I ran PBEsol calculations in GPAW 26.7.0 for 16 palladium-doped crystals, and the table gives the substitution energy and density of states near the Fermi level that came out of them.

| crystal | crystal structure | defect | substitution energy (eV) | DOS within 0.4 eV of the Fermi level (states/eV per atom) |
|---|---|---|---|---|
| Co3Ru | P6_3/mmc | Pd-doped, cell of 24 atoms | 0.2 | 1.43 |
| PtRu2 | R32 | Pd-doped, cell of 24 atoms | 0.5 | 1.18 |
| PtIr7 | Cmmm | Pd-doped, cell of 32 atoms | 0.1 | 1.02 |
| TiAg | P4/nmm | Pd-doped, cell of 32 atoms | -0.7 | 0.57 |
| AlPt3 | P4/mbm | Pd-doped, cell of 32 atoms | 0.1 | 0.54 |
| Cu3SbSe4 | I-42m | Pd-doped, cell of 32 atoms | 0.3 | 0.43 |
| NiRuSi2 | P4/mmm | Pd-doped, cell of 32 atoms | 1.1 | 0.42 |
| Al2Pt | I4/mmm | Pd-doped, +1% biaxial strain in the (001) plane, cell of 24 atoms | 0.7 | 0.40 |
| YCo2B2 | I4/mmm | Pd-doped, cell of 25 atoms | 0.8 | 0.39 |
| Al2Cu | I4/mcm | Pd-doped, cell of 24 atoms | -1.2 | 0.36 |
| CoSi2 | fluorite | Pd-doped, cell of 24 atoms | 0.7 | 0.30 |
| SrAuSi3 | I4mm | Pd-doped, cell of 25 atoms | -0.8 | 0.28 |
| LiGaAg2 | Heusler | Pd-doped, cell of 32 atoms | -0.8 | 0.27 |
| MgCu4Sn | F-43m | Pd-doped, cell of 24 atoms | -0.4 | 0.26 |
| Hg4Pt | Im-3m | Pd-doped, cell of 25 atoms | 0.1 | 0.21 |
| Li4RhH4 | I4/m | Pd-doped, cell of 36 atoms | 0.3 | 0.13 |

The highest density of states near the Fermi level in the table belongs to Pd-doped Co3Ru, at 1.43 states/eV per atom, and the lowest to Pd-doped Li4RhH4, at 0.13 states/eV per atom. As far as this table goes, the substitution energy does not follow the density of states near the Fermi level in any recognisable way. Of the crystals in the table, 3 contain ruthenium. Their mean density of states near the Fermi level is 1.01 states/eV per atom, while the others average 0.40 states/eV per atom. The defects are neutral, and their energies are for atoms exchanged with the pure elements.